Listed below are the elastic constant C12, Fermi velocity and shear modulus of 10 crystals of three elements. None of the values is taken from experiment: each was calculated with PBE, with GPAW used for the runs.

```
crystal     structure  C12 (GPa)  mean Fermi velocity (×10⁵ m/s)  shear modulus (GPa)
TiVC2          P4/mmm        170                             4.2                200.7
ZrVC2          P4/mmm        152                             3.9                172.3
Ta2SeC          P-6m2        134                             2.9                141.2
CuRh2Sn       Heusler        153                             5.0                 63.0
Hf2NiRu       Heusler        150                             3.9                 50.5
HfCoSi   half-Heusler        113                             1.8                 49.7
ScZn2Au       Heusler         91                             6.4                 36.9
GaInS2         P4/mmm         50                             7.7                 24.2
Mg2ZnAg       Heusler         53                            12.5                 23.3
In2SbAs         P-4m2         19                             9.4                 22.1
```

A tendency can be seen in the table: where the shear modulus is higher, the Fermi velocity is usually lower. The trend does not hold for TiVC2 and HfCoSi: although TiVC2 has the higher shear modulus of the two (200.7 GPa against 49.7 GPa), its Fermi velocity of 4.2 ×10⁵ m/s is higher than the 1.8 ×10⁵ m/s of HfCoSi. The highest Fermi velocity in the table is found for Mg2ZnAg, at 12.5 ×10⁵ m/s, and the lowest Fermi velocity for HfCoSi, at 1.8 ×10⁵ m/s. Averaged over the 3 crystals that contain carbon, the Fermi velocity comes to 3.7 ×10⁵ m/s, against 6.7 ×10⁵ m/s for the crystals that do not.